### Comparison of crystals of space group Cmmm by minimum optical phonon frequency, maximum zone-centre phonon frequency without LO shift and density

This entry collects 13 crystals of space group Cmmm. For each one, the minimum optical phonon frequency, maximum zone-centre phonon frequency without LO shift and density were calculated with SevenNet-0, and the runs were done in SevenNet.

```
crystal     min. optical phonon at Γ (cm⁻¹)  max. phonon at Γ, no LO shift (cm⁻¹)  density (g/cm³)
HfSn3O8                               101.7                                 714.9             7.25
WMoSi4                                 79.6                                 362.5             7.94
HfNbO4                                 61.0                                 650.3             7.37
Fe5Ni                                  39.9                                 271.0             8.21
Ca2Br2O                               -46.8                                 398.9             3.61
TiV2MoO8                              -50.6                                 666.0             4.78
Re2MoO9                               -53.7                                 728.3             5.60
CoCu                                  -73.2                                 234.9             8.85
HfNb2Pb3O9                            -85.0                                 636.7             8.90
MgNb2O6                              -118.8                                 800.5             4.73
Ge3SnS4                              -178.9                                 220.7             4.51
Zr2HfSn3O9                           -192.6                                 817.8             6.44
Hf3VO8                               -244.3                                 733.7             8.13
```

Within this table, the maximum zone-centre phonon frequency without LO shift and the density look unrelated. If you separate out the 5 crystals that contain hafnium, their mean density comes to 7.62 g/cm³. The remaining crystals have a mean of 6.03 g/cm³. With a maximum zone-centre phonon frequency without LO shift of 728.3 cm⁻¹, Re2MoO9 is close to Hf3VO8 at 733.7 cm⁻¹. Their densities are not close, though, at 5.60 g/cm³ and 8.13 g/cm³. The highest density in the table belongs to HfNb2Pb3O9, at 8.90 g/cm³. At the other end, Ca2Br2O has the lowest density, at 3.61 g/cm³. The phonon frequencies below follow the usual convention, with imaginary values printed as negative numbers. Their presence means this form of the structure is not stable. Calculations of this kind do not tell whether all of these crystals can be made, and some of them exist only on paper.